We calculated the density and elastic constant C33 of 9 crystals that contain niobium with PBEsol in the unnamed plane-wave code, and the results are listed below. A calculation of this kind cannot tell us whether a crystal can be made, and some of the crystals listed here exist only on paper.

| crystal | structure | density (g/cm³) | C33 (GPa) |
|---|---|---|---|
| Ba3ZrNb2O9 | P-3m1 | 6.65 | 282.5 |
| NbVO4 | I4_1md | 5.34 | 379.1 |
| LiNbCl3 | P6_3/mmc | 2.50 | 71.5 |
| NbCrC2 | P4/mmm | 7.05 | 606.9 |
| TaNbS8 | P422 | 4.84 | 176.3 |
| NbPtRh2 | P4/mmm | 14.06 | 438.8 |
| Nb2MoCN2 | I4/mmm | 8.52 | 586.3 |
| NbW2CN2 | P-6m2 | 13.45 | 857.7 |
| TaNbN2 | P-6 | 11.14 | 683.6 |

Looking down the density column, the largest value belongs to NbPtRh2 (14.06 g/cm³) and the smallest to LiNbCl3 (2.50 g/cm³). A higher density mostly goes with a higher elastic constant C33 here, although the trend is not strict.

Not all crystals follow this pattern. The density is higher for NbPtRh2 (14.06 g/cm³) than for NbCrC2 (7.05 g/cm³), whereas the elastic constant C33 of NbPtRh2 (438.8 GPa) is lower than that of NbCrC2 (606.9 GPa). If we split the table, the 3 crystals that contain nitrogen come to a mean density of 11.04 g/cm³, against 6.74 g/cm³ for all others.